**Summary of minimum direct gaps in crystals of space group Cm**

The table lists minimum direct gaps for 14 crystals of space group Cm, calculated with optB88-vdW in SIESTA. The geometries come from an earlier PBEsol relaxation. The mean atomic mass is taken from the formula rather than computed.

| crystal | mean atomic mass (u) | minimum direct gap (eV) |
|---|---|---|
| YSc2Al3N6 | 28.7 | 2.9 |
| HfSi2GeSn2N8 | 46.9 | 1.0 |
| Sc2TiSiO7 | 25.3 | 4.2 |
| MgZnSi2O6 | 24.2 | 3.8 |
| AlGaO3 | 28.9 | 3.4 |
| AlGaIn2O6 | 42.2 | 2.1 |
| Sc2Al3GaN6 | 27.1 | 3.2 |
| Sc2Ge2Te3Se2 | 86.2 | 1.1 |
| Sc2Al3BN6 | 22.1 | 2.0 |
| Si7SnC8 | 25.7 | 1.4 |
| AlBN2 | 16.5 | 3.0 |
| ScAl3N4 | 22.7 | 4.0 |
| Ge2Bi2Te3Se2 | 122.7 | 0.3 |
| Al3GaIn2N6 | 38.7 | 1.9 |

A larger minimum direct gap mostly goes with a lower mean atomic mass. An exception: AlGaO3 has the larger minimum direct gap (3.4 eV against 2.0 eV for Sc2Al3BN6) but a higher mean atomic mass (28.9 u against 22.1 u).